Calculated volume per atom and density of crystals that contain oxygen

The table below lists the volume per atom and density of 7 crystals that contain oxygen, calculated with PBEsol in VASP. The column for mean atomic mass is computed from the formula of each crystal and is independent of the method used.

| crystal | structure | volume per atom (Å³) | mean atomic mass (u) | density (g/cm³) |
|---|---|---|---|---|
| Mg2H2O3 | P-3m1 | 8.37 | 14 | 2.79 |
| CuO2 | Cmcm | 9.17 | 32 | 5.77 |
| HfTaNO3 | Pmm2 | 10.69 | 70 | 10.91 |
| Ba3Sr5Ti8O24 | P2 | 12.12 | 40 | 5.54 |
| MgH8C2S2N2O4 | P2_1/c | 12.38 | 11 | 1.50 |
| KTaO3 | cubic perovskite | 12.70 | 54 | 7.01 |
| Sb2O3 | Fd-3m | 16.53 | 58 | 5.86 |

No crystal in the table exceeds the density of HfTaNO3, which is 10.91 g/cm³, and none falls below that of MgH8C2S2N2O4, which is 1.50 g/cm³. There is a general tendency for the density to be higher in crystals with a higher mean atomic mass. The tendency does not hold for Ba3Sr5Ti8O24 and CuO2: with 40 u the mean atomic mass of Ba3Sr5Ti8O24 is higher than the 32 u of CuO2, while the density of Ba3Sr5Ti8O24, 5.54 g/cm³, is lower than that of CuO2, 5.77 g/cm³. Although the atoms of Ba3Sr5Ti8O24 are heavier, it is the less dense of the two because they occupy more space, with a volume per atom of 12.12 Å³ against 9.17 Å³ for CuO2.